### Calculated effective hole mass, mean nearest-neighbour distance and density of crystals of space group Pm that contain sulfur

Listed here are 12 crystals of space group Pm that contain sulfur together with their effective hole mass, mean nearest-neighbour distance and density. All values were obtained from rev-vdW-DF2 calculations carried out in VASP.

```
crystal      hole mass (mₑ)  mean nearest-neighbour distance (Å)  density (g/cm³)
Ge8Te3Se4S            0.318                                 2.62            5.438
W3MoTeSe3S4           0.942                                 2.48            7.961
Mo4Se5S3              0.942                                 2.46            6.192
Mo4TeSe4S3            1.105                                 2.48            6.388
Sn8Te2Se3S3           0.321                                 2.75            5.723
Ge7SnSe5S3            0.383                                 2.54            5.058
WMoSe3S               0.928                                 2.48            7.627
W4Te7S                1.887                                 2.66            9.336
Ge8TeSe5S2            0.409                                 2.55            5.138
Ge2SeS                0.459                                 2.56            4.821
W3MoTe3SeS4           1.243                                 2.51            8.102
Hg4SeS3               0.719                                 2.42            7.964
```

A larger effective hole mass tends to go with a higher density, although the relation is not strict. Compared with Hg4SeS3, Mo4TeSe4S3 has a larger effective hole mass (1.105 mₑ versus 0.719 mₑ) but a lower density (6.388 g/cm³ versus 7.964 g/cm³), contrary to the general pattern. A mean density of 8.257 g/cm³ is found for the 4 crystals that contain tungsten, against 5.840 g/cm³ for all others in the table. Values of the density extend from 9.336 g/cm³ in the case of W4Te7S to 4.821 g/cm³ in the case of Ge2SeS.